Using UPET 0.3.1 with PET-MAD-S 1.6, the mean nearest-neighbour distances were calculated for 9 crystals that contain silicon, and the results are collected in the table below. The mean atomic mass in the table is not a result of the calculations. It follows directly from the formula of each crystal.

| crystal | mean nearest-neighbour distance (Å) | mean atomic mass (u) |
|---|---|---|
| Si4C (I-4m2) | 2.117 | 25 |
| SiP2 (Pa-3) | 2.237 | 30 |
| SiS2 (Fd-3m) | 2.098 | 31 |
| SiSnC2 (P-4m2) | 1.989 | 43 |
| NiSi (P4/mmm) | 2.422 | 43 |
| NiPdSi2 (P2_1/m) | 2.331 | 55 |
| Si4Ge7Sn (Cm) | 2.414 | 62 |
| Hf2CoNi2Si4 (Imm2) | 2.379 | 72 |
| SiSn (Ama2) | 2.497 | 73 |

Looking at the mean nearest-neighbour distance, the two ends of the range are SiSn with 2.497 Å and SiSnC2 with 1.989 Å. Crystals with a higher mean atomic mass mostly have a larger mean nearest-neighbour distance as well, although this is a tendency and not a strict rule. SiSnC2 departs from this tendency: its mean atomic mass is higher than that of SiP2 (43 u against 30 u), yet its mean nearest-neighbour distance is smaller (1.989 Å against 2.237 Å).